# Computed maximum atomic spin moment and density of states near the Fermi level for crystals of four elements

For 9 crystals of four elements, we calculated the maximum atomic spin moment and density of states near the Fermi level with r2SCAN in VASP, and the results are collected in the table below. Each structure had been relaxed with PBE+D3(BJ) before the present calculations. Only the mean atomic mass is derived from the formula, not from the calculations.

```
crystal	max. spin moment of an atom (μB)	DOS within 0.2 eV of the Fermi level (states/eV per atom)	mean atomic mass (u)
HfVPtSe6 (P3m1)	1.61	0.29	99.8
VWSe3S (P3m1)	1.07	0.08	84.0
LiVBrN (P-6m2)	1.05	0.21	37.9
CrWAs2Cl2 (P-6m2)	1.61	0.57	76.1
VMoSe2S2 (P-6m2)	0.97	0.27	61.5
HfTaVS6 (P3m1)	1.29	0.32	67.0
ZrVTe2Se2 (Pm)	1.66	0.37	92.6
VWSeS3 (P3m1)	0.99	0.10	68.3
MgMnPCl (R3m)	4.27	0.29	36.4
```

Among the crystals listed, the largest maximum atomic spin moment is found for MgMnPCl, at 4.27 μB, while VMoSe2S2 has the smallest, at 0.97 μB. Across the table, maximum atomic spin moment and density of states near the Fermi level broadly rise together. Exceptions do occur. VWSe3S has a larger maximum atomic spin moment than VMoSe2S2 (1.07 μB against 0.97 μB), yet its density of states near the Fermi level is lower (0.08 states/eV per atom against 0.27 states/eV per atom). Of the crystals in the table, 4 contain sulfur. Their mean maximum atomic spin moment is 1.08 μB, whereas that of the others is 2.04 μB.